The table lists bulk modulus, elastic constant C33, minimum optical phonon frequency and density for 7 crystals that contain molybdenum, calculated with rev-vdW-DF2 in CP2K.

| crystal | bulk modulus (GPa) | C33 (GPa) | min. optical phonon at Γ (cm⁻¹) | density (g/cm³) |
|---|---|---|---|---|
| TaMoSe2S2 (P-6m2) | 54 | 55.77 | 16.49 | 6.904 |
| MoSeS (P3m1) | 49 | 46.69 | 146.51 | 5.921 |
| NbMoSe3S (P3m1) | 50 | 53.44 | 22.98 | 6.080 |
| TaMoS4 (P-6m2) | 62 | 65.75 | 23.70 | 6.051 |
| MoSnTe4 (P3m1) | 27 | 32.26 | 17.28 | 6.697 |
| HfMoS4 (P-6m2) | 56 | 57.76 | 23.76 | 5.711 |
| MoSeS (P-3m1) | 53 | 51.96 | 26.55 | 5.852 |

The minimum optical phonon frequency ranges from 16.49 cm⁻¹ for TaMoSe2S2 up to 146.51 cm⁻¹ for MoSeS (P3m1). Crystals with a higher minimum optical phonon frequency mostly have a lower density. Compare MoSeS (P3m1) with HfMoS4. With 146.51 cm⁻¹, MoSeS (P3m1) has a higher minimum optical phonon frequency than HfMoS4 (23.76 cm⁻¹), and still its density of 5.921 g/cm³ is higher than that of HfMoS4, which is 5.711 g/cm³.